Calculated formation energy and mean nearest-neighbour distance for crystals that contain zirconium

This entry collects formation energy and mean nearest-neighbour distance of 19 crystals that contain zirconium, each obtained with PBE+D3(BJ) in VASP.

```
crystal              formation energy (eV/atom)  mean nearest-neighbour distance (Å)
ZrHf2TeSe5 (Cm)                          −1.247                                 2.68
ZrHf2TiBr4N4 (Fmm2)                      −1.734                                 2.27
ZrPtP2F2 (Pm)                            −1.555                                 2.16
ZrTiSn2Te8 (P2/m)                        −0.412                                 2.85
ZrNbGe2O8 (Pmm2)                         −2.177                                 1.95
ZrSnSe4 (P-3m1)                          −0.853                                 2.71
Zr3Se2S4 (P-3m1)                         −1.551                                 2.60
ZrGe2SnO8 (Pmm2)                         −1.930                                 1.94
ZrHfBr3Cl3 (P-62m)                       −1.707                                 2.58
Zr2TeSe3 (P-3m1)                         −1.224                                 2.74
ZrZnI6 (R3)                              −1.063                                 2.85
ZrHf2TiCl12 (P-31m)                      −1.824                                 2.49
Zr3Se2S4 (P-1)                           −1.554                                 2.58
ZrS3 (P2_1/m)                            −1.386                                 2.34
ZrTaS4 (P-6m2)                           −1.287                                 2.52
Zr2BrN2Cl (R3m)                          −1.893                                 2.36
Zr2VSnSe8 (P-3m1)                        −0.888                                 2.65
ZrTa2PtSe8 (C2)                          −0.732                                 2.56
ZrHfSnTe6 (P3m1)                         −0.590                                 2.90
```

- A higher formation energy generally goes with a larger mean nearest-neighbour distance across these crystals.
- Compare ZrTa2PtSe8 with ZrHf2TeSe5: the formation energy is −0.732 eV/atom against −1.247 eV/atom, while the mean nearest-neighbour distance is 2.56 Å against 2.68 Å, so the mean nearest-neighbour distance of ZrTa2PtSe8 is smaller despite its higher formation energy.
- The mean nearest-neighbour distances span 1.94 Å (ZrGe2SnO8) to 2.90 Å (ZrHfSnTe6).